### Results for crystals of space group P6_3/mmc: volume per atom and elastic constant C12

Using GFN1-xTB in tblite, we obtain the volume per atom and elastic constant C12 of 7 crystals of space group P6_3/mmc. The table below lists the results. The formula fixes the mean atomic mass, so this column does not depend on the calculations.

```
crystal  volume per atom (Å³)  mean atomic mass (u)  C12 (GPa)
BN                      9.190                  12.4      240.0
Ti4MoN3                11.539                  41.2      151.1
SiSn                   27.232                  73.4       62.2
WS2                    17.078                  82.7       40.0
Pd                     15.881                 106.4      172.2
WSe2                   18.849                 113.9       24.1
Sn                     34.463                 118.7       46.8
```

The elastic constant C12 is highest for BN, at 240.0 GPa, and lowest for WSe2, at 24.1 GPa. The table shows a general tendency for the volume per atom to decrease as the elastic constant C12 increases, although not in every case. The tendency does not hold for SiSn and WS2. With 62.2 GPa against 40.0 GPa, SiSn has the higher elastic constant C12, yet its volume per atom is larger: 27.232 Å³ against 17.078 Å³.